### A table of crystals of space group I-42m with their elastic constant C13 and band gap

Calculations with PBEsol in VASP give the elastic constant C13 and band gap for the 9 crystals of space group I-42m in the table below.

| crystal | C13 (GPa) | band gap (eV) |
|---|---|---|
| Zn2InCuS4 | 65 | 0.797 |
| BeAg2PbS4 | 61 | 0.000 |
| InCd2CuS4 | 60 | 0.265 |
| CaCu2SnSe4 | 49 | 0.310 |
| AlGa2InAs4 | 49 | 0.470 |
| Mg2GaCuSe4 | 49 | 0.953 |
| Cu3SbTe4 | 48 | 0.000 |
| RbAg2PS4 | 34 | 1.151 |
| Rb2HgSnTe4 | 8 | 0.458 |

Knowing the band gap of a crystal in this table tells us little about its elastic constant C13.